This table holds 10 crystals that contain titanium. Its columns give the Young's modulus and elastic constant C33. All values came from PBEsol calculations in the unnamed code.

| crystal | Young's modulus (GPa) | C33 (GPa) |
|---|---|---|
| Ti2TaNbC4 (P4/mmm) | 535 | 682.63 |
| HfTiCN (P4mm) | 477 | 568.08 |
| Ti2NbCN2 (P3m1) | 485 | 515.17 |
| TiRuWC (P6_3mc) | 247 | 508.51 |
| SrHfTi2O6 (P4/mmm) | 178 | 386.95 |
| CaTi2SnO6 (P4/mmm) | 258 | 337.50 |
| TiTaC (R3m) | 127 | 311.73 |
| HfTi3Ge2 (I4mm) | 165 | 290.69 |
| Ti2CoNi2Si4 (P3m1) | 191 | 276.89 |
| TiZn2PbO6 (R3) | 164 | 229.58 |

The highest elastic constant C33 belonged to Ti2TaNbC4. It came to 682.63 GPa. The lowest belonged to TiZn2PbO6, at 229.58 GPa. We saw a tendency in the table. Where the Young's modulus was higher, the elastic constant C33 was mostly higher too. Ti2CoNi2Si4 went against this. Its Young's modulus was higher than that of TiTaC (191 GPa against 127 GPa). Yet its elastic constant C33 was lower: 276.89 GPa against 311.73 GPa.